**Results on elastic constant C44 and bulk modulus for crystals of three elements**

Listed below are the elastic constant C44 and bulk modulus of 11 crystals of three elements. All values are calculated, with PBE as the method and VASP as the program.

| crystal | structure | C44 (GPa) | bulk modulus (GPa) |
|---|---|---|---|
| SiGe5N8 | F-43m | 227.94 | 227.99 |
| Mg3ZnSe4 | Pm-3m | 40.15 | 63.20 |
| NbSiC2 | P-4m2 | 59.39 | 185.59 |
| ScInO3 | R32 | 66.27 | 163.34 |
| In4SbAs3 | P-43m | 30.27 | 44.89 |
| TaHgO3 | cubic perovskite | 45.45 | 198.54 |
| NbAg3S4 | P-43m | 8.03 | 23.46 |
| GaFe2Co | P4/mmm | 97.08 | 175.93 |
| MgHg2N2 | P-3m1 | 28.65 | 91.01 |
| MgCu2N2 | P-3m1 | 56.79 | 119.51 |
| CdFeCo2 | Heusler | 79.60 | 148.42 |

In general, the higher the elastic constant C44, the higher the bulk modulus, with some exceptions. This does not hold for CdFeCo2 and TaHgO3. The elastic constant C44 is 79.60 GPa for CdFeCo2 and 45.45 GPa for TaHgO3, while the bulk modulus is 148.42 GPa and 198.54 GPa, so the bulk modulus of CdFeCo2 is lower. Of the crystals in the table, SiGe5N8 has the highest bulk modulus, at 227.99 GPa, and NbAg3S4 the lowest, at 23.46 GPa.